## Crystals of space group P3m1 compared by density, mean nearest-neighbour distance and formation energy

The table below lists the calculated density, mean nearest-neighbour distance and formation energy of 12 crystals of space group P3m1. All values were obtained with PET-OMAD-S in UPET.

| crystal | density (g/cm³) | mean nearest-neighbour distance (Å) | formation energy (eV/atom) |
|---|---|---|---|
| Mg3TeS2 | 2.8 | 2.496 | -1.171 |
| MgZnBeTe3 | 4.8 | 2.556 | -0.473 |
| Al2Ga3BN6 | 4.9 | 1.825 | -0.838 |
| AlInSbAs | 4.9 | 2.560 | -0.158 |
| TiNb3Si2C6 | 5.0 | 1.982 | 0.010 |
| AlIn2SbAs2 | 5.2 | 2.583 | -0.176 |
| Al2GaBiAs2 | 5.2 | 2.503 | -0.155 |
| Cd8Te3SeS4 | 5.4 | 2.583 | -0.490 |
| AlGaIn2N4 | 6.0 | 1.976 | -0.442 |
| GeSnC | 6.3 | 2.172 | 0.616 |
| ZnPbTeSe | 6.3 | 2.662 | -0.313 |
| HfTaNbN3 | 12.7 | 2.194 | -1.405 |

Comparing the density with the formation energy across the table reveals no consistent pattern. Among these crystals, HfTaNbN3 has the highest density (12.7 g/cm³), while Mg3TeS2 has the lowest (2.8 g/cm³). The mean density is 5.1 g/cm³ for the crystals outside the group of 3 that contain nitrogen, and 7.9 g/cm³ within that group.